### Table of surface energy and mean nearest-neighbour distance for films that contain gold

Listed below are 13 films that contain gold with their surface energy and mean nearest-neighbour distance, all calculated in UPET with PET-OMAD-S.

| crystal | crystal structure | film | surface energy (J/m²) | mean nearest-neighbour distance (Å) |
|---|---|---|---|---|
| K2Au3(100) | Immm | 9.7 Å | 0.435 | 2.934 |
| AuSbTe2(11-20) | R3m | 6.2 Å | 0.434 | 2.773 |
| In2Au(110) | antifluorite | 11.5 Å | 0.696 | 2.816 |
| AgAu(101) | P4/mmm | 9.4 Å | 0.991 | 2.851 |
| AuPdSn8(010) | C222 | 11.8 Å | 0.394 | 2.766 |
| Hf4CuAu(100) | C2/m | 17.2 Å | 2.420 | 2.815 |
| AlAu2(110) | I4/mmm | 7.0 Å | 0.785 | 2.723 |
| LaAu(010) | Cmcm | 11.4 Å | 0.608 | 3.129 |
| Y5AuTe4(001) | I4/m | 12.1 Å | 0.494 | 2.911 |
| YAuGe(11-20) | P6_3mc | 6.7 Å | 1.332 | 2.723 |
| AuSn(10-10) | NiAs type | 3.8 Å | 0.552 | 2.776 |
| InAg2Au(11-20) | P3m1 | 6.0 Å | 0.751 | 2.725 |
| LuAuSn(110) | half-Heusler | 7.1 Å | 1.235 | 2.798 |

Of the crystals listed, Hf4CuAu(100) has the highest surface energy, at 2.420 J/m², and AuPdSn8(010) the lowest, at 0.394 J/m². The surface energy and the mean nearest-neighbour distance vary here without a clear connection.